For 16 crystals that contain zinc, the mean nearest-neighbour distance and band gap were calculated with r2SCAN, using VASP. The values are collected below. Mean atomic masses are given for comparison. They follow from the formula and are not an output of the calculations.

```
crystal	structure	mean nearest-neighbour distance (Å)	band gap (eV)	mean atomic mass (u)
LiZnC12	P6/mmm	1.6541	0.0	15.5
MgZnO2	Pmn2_1	1.9663	2.4	30.4
Na2Zn2O3	P2_1/c	2.0493	1.6	32.1
ZnCuO2	P4/nmm	2.0462	0.0	40.2
Zn3MoN4	Pmn2_1	1.9248	2.5	43.5
Zn5CdS6	P3m1	2.3444	2.1	52.6
Mg3ZnAg2	P6_3/mmc	2.7027	0.0	59.0
Zn2SeS	P6_3mc	2.3645	2.1	60.4
CsZn4As3	P4/mmm	2.6699	0.2	77.4
Mg3ZnTe4	P-43m	2.7199	2.4	81.1
ZnCdSe2	Cm	2.5070	1.3	83.9
MgZn3Te4	P-43m	2.6741	1.9	91.4
Zn6Te5Se	C2/m	2.7442	0.0	92.4
Zn2CdTe2Se	P3m1	2.5886	0.6	96.2
ZnCd3Te4	Cm	2.7458	1.2	114.1
ZnCd4Te5	Imm2	2.7626	1.2	115.3
```

The mean atomic mass and the mean nearest-neighbour distance tend to go together. A higher mean atomic mass usually comes with a larger mean nearest-neighbour distance. ZnCdSe2 and Mg3ZnAg2 go the other way. Although the mean atomic mass of ZnCdSe2 is higher (83.9 u versus 59.0 u), its mean nearest-neighbour distance of 2.5070 Å is smaller than the 2.7027 Å found for Mg3ZnAg2.